This table brings together 13 crystals with the rock-salt structure and reports their band gaps, which we compute with PBE0 in the unnamed plane-wave code. The calculations play no part in the mean atomic mass, which the formula already gives.

| crystal | band gap (eV) | mean atomic mass (u) |
|---|---|---|
| RbCl | 6.99 | 60.5 |
| NaBr | 6.06 | 51.4 |
| CaO | 6.05 | 28.0 |
| LiI | 5.95 | 66.9 |
| RbH | 4.63 | 43.2 |
| CaS | 4.10 | 36.1 |
| CsH | 3.97 | 67.0 |
| CaSe | 3.68 | 59.5 |
| MgSe | 3.35 | 51.6 |
| BaTe | 3.00 | 132.5 |
| AgI | 2.55 | 117.4 |
| SnO | 1.67 | 67.4 |
| LaN | 1.46 | 76.5 |

LaN has the smallest band gap of the set and RbCl the largest, with 1.46 eV and 6.99 eV. Crystals with a higher mean atomic mass tend to have a smaller band gap. RbCl and CaS run against this trend: RbCl has the higher mean atomic mass (60.5 u against 36.1 u), yet its band gap is larger, 6.99 eV against 4.10 eV. A further exception involves LiI and MgSe. The mean atomic mass of LiI is higher than that of MgSe (66.9 u versus 51.6 u), but the band gap of LiI, at 5.95 eV, is larger than the 3.35 eV of MgSe.